## Elastic constant C13, elastic constant C33 and minimum optical phonon frequency for a set of crystals that contain iodine

Consider 7 crystals that contain iodine. For each of them, elastic constant C13, elastic constant C33 and minimum optical phonon frequency were calculated with vdW-DF-cx, using SIESTA 5.4.2, and the results are collected in the table.

| crystal | structure | C13 (GPa) | C33 (GPa) | min. optical phonon at Γ (cm⁻¹) |
|---|---|---|---|---|
| Hg2PI | R3m | 15 | 48.0 | 28 |
| Zn2IN | P3m1 | 15 | 74.0 | 35 |
| Ni2PI | P-6m2 | 74 | 135.5 | 36 |
| YI | P-3m1 | 10 | 45.1 | 36 |
| K5ICl4 | R-3m | 13 | 22.5 | 40 |
| Cd2I3Cl | R-3m | 9 | 21.1 | 43 |
| Mg2PI | R3m | 10 | 35.3 | 43 |

If the rows are compared pairwise, the one with the higher minimum optical phonon frequency usually has the lower elastic constant C33. Against the tendency, Ni2PI combines a higher minimum optical phonon frequency than Hg2PI (36 cm⁻¹ against 28 cm⁻¹) with an elastic constant C33 that is higher (135.5 GPa against 48.0 GPa).